# Calculated Debye temperature and bulk modulus for crystals that contain titanium

The table lists 13 crystals that contain titanium with their Debye temperature and bulk modulus. We calculated these values with GFN1-xTB, using tblite. Unlike the other columns, the mean atomic mass comes from the formula.

```
crystal              mean atomic mass (u)  elastic Debye temperature (K)  bulk modulus (GPa)
TiC (rock salt)                        30                         816.18               272.9
Ti4C3N (Pm-3m)                         30                         799.60               265.5
TiSi3C4 (Amm2)                         23                         795.68               183.0
Ti4VC5 (R-3m)                          30                         782.79               263.6
TiVC2 (Fd-3m)                          31                         759.45               247.0
Ti3CN2 (Cmcm)                          31                         740.44               247.0
Ti3CN2 (Immm)                          31                         735.85               247.5
Ti2VCN2 (C2)                           31                         728.53               242.4
Ti3CN2 (P-3m1)                         31                         719.70               245.5
TiN (rock salt)                        31                         676.80               234.5
HfTiV2C2N2 (P4/mmm)                    48                         587.71               230.5
TiRu3O8 (C2/m)                         40                         465.75               157.2
Ti3SeS2 (P-6m2)                        48                         373.56                82.5
```

A higher Debye temperature usually goes with a lower mean atomic mass in this set. TiC and TiSi3C4 run against this trend. TiC has the higher Debye temperature (816.18 K against 795.68 K). Yet its mean atomic mass is higher (30 u against 23 u). Averaged over the 10 crystals that contain carbon, the Debye temperature is 746.59 K. The other crystals give a mean of 505.37 K.